We calculate the density and mean nearest-neighbour distance of 8 crystals of four elements with HSEsol+SOC in the unnamed plane-wave code, and the table below gives the results. We take the mean atomic mass from the formula, not from the calculations.

```
crystal           density (g/cm³)  mean nearest-neighbour distance (Å)  mean atomic mass (u)
Si3Ge2SnN8 (Pm)              4.64                                 1.76                  32.9
Si2Ge3SnN8 (Pm)              4.96                                 1.78                  36.1
SiGe4SnN8 (Pm)               5.27                                 1.81                  39.2
TiNb2SiC4 (P3m1)             5.12                                 1.98                  38.7
TiVCN (P4mm)                 5.80                                 2.03                  31.2
BaSr3CaO5 (Cm)               5.15                                 2.45                  52.0
Ba2Sr2CaO5 (Cm)              5.39                                 2.48                  57.0
Ba3SrCaO5 (Cm)               5.62                                 2.50                  62.0
```

Ba3SrCaO5 has the largest mean nearest-neighbour distance in the table, 2.50 Å, and Si3Ge2SnN8 has the smallest mean nearest-neighbour distance, 1.76 Å. In most cases, a higher density goes with a larger mean nearest-neighbour distance. The tendency does not hold for TiVCN and Ba2Sr2CaO5. Although TiVCN has the higher density of the two, 5.80 g/cm³ against 5.39 g/cm³, its mean nearest-neighbour distance of 2.03 Å is smaller than the 2.48 Å of Ba2Sr2CaO5. The density of TiNb2SiC4 is 5.12 g/cm³ and that of BaSr3CaO5 is 5.15 g/cm³, almost the same, yet the mean nearest-neighbour distance differs clearly, 1.98 Å against 2.45 Å.